### Formation energy and maximum atomic spin moment: values for crystals of space group P4/mmm that contain palladium

Listed here are 10 crystals of space group P4/mmm that contain palladium with their formation energy and maximum atomic spin moment. The values were calculated with PBE, using VASP.

| crystal | formation energy (eV/atom) | max. spin moment of an atom (μB) |
|---|---|---|
| MnPdO2 | -0.696 | 4.3 |
| VAl2Ga2Pd15 | -0.490 | 0.0 |
| MnFe2Pd3 | -0.077 | 3.8 |
| Cr6PdRuN2 | -0.203 | 2.3 |
| Fe3Pd2 | -0.025 | 3.0 |
| Fe4Cu17Pd7 | -0.062 | 2.9 |
| Ni2Cu19Pd7 | -0.081 | 0.0 |
| Fe2Pd9Pt | -0.080 | 3.3 |
| FePdIr6 | 0.059 | 2.5 |
| Fe6Pd5Pt | -0.086 | 2.9 |

In this table the highest formation energy belongs to FePdIr6 (0.059 eV/atom) and the lowest to MnPdO2 (-0.696 eV/atom). The formation energy and the maximum atomic spin moment show no clear relation in this table. Among the entries, 6 crystals contain iron. Their mean formation energy is -0.045 eV/atom, while that of the others is -0.367 eV/atom.